**Results for the Fermi velocity and lattice parameter a of crystals of the CdI2 type**

The table lists the Fermi velocity and lattice parameter a of 6 crystals of the CdI2 type, calculated with SCAN in VASP 6.6.1.

| crystal | mean Fermi velocity (×10⁵ m/s) | a (Å) |
|---|---|---|
| Al2Ga | 14.2 | 2.8419 |
| Al2Si | 13.7 | 2.8274 |
| Al2In | 13.7 | 3.0289 |
| WMo2 | 8.2 | 4.4433 |
| PdTe2 | 7.0 | 4.0454 |
| Co2Pd | 3.9 | 2.6038 |

The values gave no indication of a clear link between the Fermi velocity and the lattice parameter a.